### Calculated change in volume per atom and substitution energy of carbon-doped crystals that contain nitrogen

Calculated values of change in volume per atom and substitution energy are reported here for 15 carbon-doped crystals that contain nitrogen. They were obtained with VASP at the PBEsol level.

| crystal | crystal structure | defect | change in volume (%) | substitution energy (eV) |
|---|---|---|---|---|
| Ga3P2N | P3m1 | C-doped, cell of 24 atoms | −0.327 | 1.8 |
| ZnSnN2 | R3m | C-doped, cell of 28 atoms | 0.281 | 2.1 |
| AlIn2N3 | P3m1 | C-doped, cell of 36 atoms | 0.292 | 3.2 |
| TaNb2N3 | P-6m2 | C-doped, cell of 24 atoms | 0.348 | 1.9 |
| InN | zinc blende | C-doped, cell of 32 atoms | 0.450 | 3.1 |
| HfN | rock salt | C-doped, cell of 32 atoms | 0.492 | 1.4 |
| V3Ga3N8 | P-6 | C-doped, cell of 28 atoms | 0.530 | 3.2 |
| YScN2 | P4/mmm | C-doped, cell of 32 atoms | 0.652 | 3.9 |
| Sc3InN4 | Pmmm | C-doped, cell of 32 atoms | 0.671 | 3.6 |
| GaInN2 | R3m | C-doped, cell of 28 atoms | 0.705 | 3.5 |
| YSc3AlN5 | Cm | C-doped, cell of 30 atoms | 0.717 | 4.2 |
| YSc2N3 | I4/mmm | C-doped, cell of 30 atoms | 0.783 | 4.0 |
| Al2GaN3 | I4/mmm | C-doped, cell of 30 atoms | 0.940 | 3.9 |
| Sc2AlN3 | P-3m1 | C-doped, cell of 24 atoms | 1.099 | 4.2 |
| Si3Ge3N8 | C2 | C-doped, cell of 28 atoms | 1.151 | 3.0 |

- Of the crystals listed, 5 contain scandium. Their substitution energy averages 4.0 eV, whereas the remaining crystals average 2.7 eV.
- In most cases, a crystal whose change in volume per atom is larger also has a substitution energy that is higher.
- A comparison of C-doped Si3Ge3N8 and C-doped YScN2 runs against this tendency. C-doped Si3Ge3N8 has the larger change in volume per atom of the two (1.151 % against 0.652 %), while its substitution energy (3.0 eV) is lower than that of C-doped YScN2 (3.9 eV).

The defect energies correspond to neutral defects, referenced to the pure elements for any atoms added or removed.